# The maximum gap near the Fermi level, change in volume per atom and distance to the site's neighbours of point defects in crystals that contain antimony

Below are calculated values of the maximum gap near the Fermi level, change in volume per atom and distance to the site's neighbours for 13 point defects in crystals that contain antimony. The method is PBEsol, and the program is the unnamed code.

| crystal | crystal structure | defect | max. gap near the Fermi level (eV) | change in volume (%) | mean distance to neighbours (Å) |
|---|---|---|---|---|---|
| B3Sb2P | P3m1 | S-doped, +1% biaxial strain in the (0001) plane, cell of 24 atoms | 0.32 | −2.4 | 2.0413 |
| GaSb | zinc blende | Be-doped, cell of 32 atoms | 0.25 | −2.1 | 2.4469 |
| Al2SbP | P-4m2 | Si-doped, cell of 32 atoms | 0.35 | −1.6 | 2.4200 |
| Mg3Sb2 | P-3m1 | Ag-doped, −1.5% biaxial strain in the (0001) plane, cell of 45 atoms | 0.21 | −0.5 | 3.0254 |
| Al5Ga2Sb2As5 | R3m | Zn-doped, cell of 42 atoms | 0.39 | −0.4 | 2.4964 |
| Tl2BiSbTe4 | P-1 | Zn-doped, cell of 32 atoms | 0.32 | −0.4 | 3.1361 |
| ScNiSb | half-Heusler | Co-doped, cell of 48 atoms | 0.29 | 0.0 | 2.5883 |
| Al6SbAs5 | P3m1 | Hg-doped, cell of 48 atoms | 0.70 | 0.6 | 2.5967 |
| Al2Ga5Sb7 | Imm2 | In-doped, cell of 28 atoms | 0.30 | 1.4 | 2.7908 |
| TaGa2SbO8 | Cmmm | Sn-doped, cell of 48 atoms | 1.53 | 1.8 | 2.0560 |
| Al3In3SbAs3P2 | P31m | Sn-doped, cell of 36 atoms | 0.54 | 1.9 | 2.6956 |
| Zn2BiSbO6 | R-3 | Se-doped, cell of 30 atoms | 2.12 | 4.9 | 2.5789 |
| InSb | zinc blende | 25% Gd | 0.44 | 5.7 | 2.9752 |

- Of all crystals in the table, Se-doped Zn2BiSbO6 has the largest maximum gap near the Fermi level, at 2.12 eV. The smallest maximum gap near the Fermi level belongs to Ag-doped Mg3Sb2, at 0.21 eV.
- Most crystals with a larger maximum gap near the Fermi level also have a larger change in volume per atom. The rule is not strict.
- Si-doped Al2SbP and Co-doped ScNiSb go against this tendency. The maximum gap near the Fermi level of Si-doped Al2SbP is larger, 0.35 eV against 0.29 eV. Yet its change in volume per atom is smaller, −1.6 % against 0.0 %.